Numerical experiment: Young's modulus and elastic constant C11 of crystals that contain titanium

The table lists the Young's modulus and elastic constant C11 of 16 crystals that contain titanium, all calculated with PET-MAD-S 1.6 in UPET.

| crystal | Young's modulus (GPa) | C11 (GPa) |
|---|---|---|
| ScTi5 (P-62m) | 66.2 | 120.1 |
| TiMoC (P31m) | 267.7 | 338.6 |
| Li8TiO6 (P6_3cm) | 140.2 | 151.3 |
| Ti3AlSi2 (P6_3/mmc) | 103.9 | 127.2 |
| Sc3TiN4 (Pm-3m) | 422.6 | 466.2 |
| TiTa2NbN4 (R3m) | 270.3 | 349.0 |
| TiO2 (rutile) | 299.3 | 278.9 |
| Ti3In3Ir2 (P-62m) | 165.2 | 218.9 |
| Ti4AlSbC2 (P-6m2) | 231.4 | 261.0 |
| MgTi4InC2 (P-6m2) | 187.8 | 237.3 |
| Ti2CuAuSi4 (P-4m2) | 175.2 | 202.5 |
| Ti2MoSiC2 (P6_3mc) | 279.4 | 307.4 |
| Ti2Ta (P3m1) | 103.9 | 194.4 |
| TiOs (CsCl type) | 253.6 | 403.8 |
| TiO2 (P4_2/mnm) | 298.2 | 277.7 |
| Zr2TiSi2 (P4/mbm) | 212.7 | 236.7 |

No crystal in the table exceeds Sc3TiN4 in Young's modulus (422.6 GPa), and none falls below ScTi5 (66.2 GPa). On the whole, the elastic constant C11 is higher where the Young's modulus is higher. A departure from this is found for TiO2 (rutile) and TiOs. Although the Young's modulus of TiO2 (rutile) is higher (299.3 GPa versus 253.6 GPa), its elastic constant C11 is lower (278.9 GPa versus 403.8 GPa).